## Point defects in crystals that contain molybdenum and their density of states near the Fermi level, distance to the site's neighbours and change in volume per atom

Below, 17 point defects in crystals that contain molybdenum are compared by their density of states near the Fermi level, distance to the site's neighbours and change in volume per atom. Every entry is a calculated result, obtained with r2SCAN in the unnamed code.

```
crystal,crystal structure,defect,DOS within 0.4 eV of the Fermi level (states/eV per atom),mean distance to neighbours (Å),change in volume (%)
TaMo3N4,C2/m,16.7% W,0.397,2.192,0.1
CrMoCN,P-6m2,"Si-doped, cell of 32 atoms",0.426,2.274,3.3
Mo5B6,Cmmm,20% V,0.391,2.293,-2.3
Mo3B,Cmcm,"C-doped, cell of 24 atoms",0.603,2.324,-0.6
W6MoN7,P-6m2,4.76% Cl,0.483,2.493,3.0
MoP,WC type,"Zr-doped, cell of 36 atoms",0.412,2.536,1.4
TiMoSi,Ima2,"Ge-doped, cell of 24 atoms",0.703,2.581,0.7
ReMoTe2S2,Imm2,6.25% Sb,0.406,2.662,0.6
WMoSi2Ge2,Cmmm,"Al-doped, cell of 36 atoms",0.165,2.666,-0.1
W3MoSi4Ge4,I4mm,5% In,0.164,2.749,1.1
Nb4WMo3,P4/mmm,"Mn-doped, cell of 32 atoms",0.666,2.750,-0.8
Ir3Mo,P6_3/mmc,16.7% Nb,0.559,2.751,0.5
WMo5,P2/m,25% Ta,0.516,2.754,0.3
WMo2,CdI2 type,"Hf-doped, cell of 27 atoms",0.488,2.787,0.9
Mo,bcc,6.25% Sr,0.610,2.827,3.4
Al5Mo,P6_322,"In-doped, cell of 36 atoms",0.184,2.836,1.4
Ta3WMo2,Amm2,12.5% Ag,0.732,2.979,0.4
```

There is no discernible relation between the change in volume per atom and the distance to the site's neighbours in these data. The change in volume per atom ranges from −2.3 % for Mo5B6 with 20% V to 3.4 % for Mo with 6.25% Sr. The 3 crystals that contain nitrogen have a mean change in volume per atom of 2.1 %. For the others, the mean is 0.5 %.